# Mean nearest-neighbour distance and band gap of crystals of space group I4_1/amd that contain oxygen

Calculated values of the mean nearest-neighbour distance and band gap for 19 crystals of space group I4_1/amd that contain oxygen are summarized below. The calculations used r2SCAN as implemented in the unnamed plane-wave code.

| crystal | mean nearest-neighbour distance (Å) | band gap (eV) |
|---|---|---|
| SrWO4 | 1.9020 | 5.1 |
| HfGeO4 | 1.8038 | 5.1 |
| Mn3O4 | 1.9509 | 0.7 |
| LaPO4 | 1.7006 | 5.5 |
| CaO2 | 2.0253 | 0.0 |
| CsTeO4 | 2.0325 | 0.0 |
| Cu4O3 | 1.8596 | 0.0 |
| ScPO4 | 1.6410 | 5.2 |
| Sc2O | 2.1916 | 0.0 |
| LuAgO2 | 2.2482 | 0.3 |
| ZrGeO4 | 1.8072 | 5.1 |
| BiPO4 | 1.6915 | 5.1 |
| CaWO4 | 1.8729 | 4.9 |
| ScAsO4 | 1.7608 | 4.7 |
| ZnCr2O4 | 1.9698 | 2.4 |
| NdAgO2 | 2.3780 | 0.0 |
| Cu3O4 | 1.8605 | 0.0 |
| SiGeO4 | 1.6612 | 3.1 |
| NaNdO2 | 2.3825 | 2.0 |

The band gap and the mean nearest-neighbour distance broadly move in opposite directions: a larger band gap usually goes with a smaller mean nearest-neighbour distance. An example that departs from the trend is NaNdO2. Its band gap of 2.0 eV lies above the 0.0 eV of Cu4O3, yet its mean nearest-neighbour distance is larger: 2.3825 Å against 1.8596 Å.

The same kind of deviation appears for SrWO4 relative to SiGeO4, since SrWO4 combines a larger band gap (5.1 eV, compared with 3.1 eV) with a larger mean nearest-neighbour distance (1.9020 Å, compared with 1.6612 Å). The values of the mean nearest-neighbour distance span a range between ScPO4, at 1.6410 Å, and NaNdO2, at 2.3825 Å.